We ran PBEsol+D3(BJ) calculations in PySCF 2.15.1 for 7 crystals with the zinc-blende structure, and the table shows the resulting band gap and effective electron mass. Structure relaxation was done in an earlier step, using PBEsol.

```
crystal  band gap (eV)  electron mass (mₑ)
ZnS                2.0                0.16
GaN                1.6                0.15
GaAs               0.3                0.02
SiC                1.3                0.27
ZnO                0.5                0.10
ZnSe               1.1                0.08
GaP                1.5                0.29
```

On the whole, effective electron mass and band gap rise together here: a larger effective electron mass usually comes with a larger band gap. An example that goes the other way: the effective electron mass of SiC (0.27 mₑ) is larger than that of GaN (0.15 mₑ), and still SiC has a smaller band gap, 1.3 eV compared with 1.6 eV.